Using Quantum ESPRESSO with rev-vdW-DF2, I calculated the gap between filled and empty levels and defect formation energy of 6 point defects in crystals that contain sulfur, and these are the values.

| crystal | crystal structure | defect | gap between filled and empty levels (eV) | defect formation energy (eV) |
|---|---|---|---|---|
| SbS | P-3m1 | S vacancy (site 3 of 3), cell of 35 atoms | 0.000 | 1.5 |
| W2Mo2Te7S | Pm | W vacancy (10-fold site), cell of 23 atoms | 0.000 | 2.6 |
| Mo4TeSe4S3 | P3m1 | Se-on-Mo antisite (site 3 of 4), cell of 36 atoms | 0.000 | 5.1 |
| WSeS | P3m1 | S interstitial, cell of 37 atoms | 0.529 | 1.2 |
| PtSnSe2S2 | Pm | Pt-on-Se antisite (next to 2 Pt and 1 Sn), cell of 24 atoms | 0.578 | 1.2 |
| CdPbSeS | R3m | S interstitial, cell of 29 atoms | 0.732 | 0.9 |

The gap between filled and empty levels and the defect formation energy tend to run against each other: a larger gap between filled and empty levels mostly comes with a lower defect formation energy.

Each defect is neutral, and its energy assumes that atoms are exchanged with the pure elements.